Crystals that contain selenium: minimum direct gaps

The minimum direct gaps given here for 11 crystals that contain selenium came from LDA (VWN) calculations run in FLEUR. The structures used here had first been relaxed with r2SCAN+D3(BJ). Mean atomic masses were taken from the formulas, not from the calculations.

```
crystal	structure	minimum direct gap (eV)	mean atomic mass (u)
Bi2TeSe2	R-3m	0.6	140.7
In2SeS	R3m	0.4	85.2
Hf2Se3S	Pm	0.6	104.3
Hf2Sn2SeS7	P3m1	1.1	74.8
Sc2Sb2Te3Se3	Pm	0.5	95.3
InSe	P6_3/mmc	0.2	96.9
SnSeS	P6_3mc	0.9	76.6
ZnSe	zinc blende	1.1	72.2
ZrSe2	CdI2 type	1.0	83.1
As2Se3	Pnma	0.7	77.4
ZrSnSeS3	P3m1	1.1	64.2
```

In most pairs of crystals, the one with the higher mean atomic mass had the smaller minimum direct gap. Bi2TeSe2 and In2SeS did not fit this. The mean atomic mass of Bi2TeSe2 was higher (140.7 u against 85.2 u), but its minimum direct gap, 0.6 eV, was larger than the 0.4 eV of In2SeS. The 3 crystals that contain tin averaged 1.0 eV in minimum direct gap, while all other crystals averaged 0.6 eV.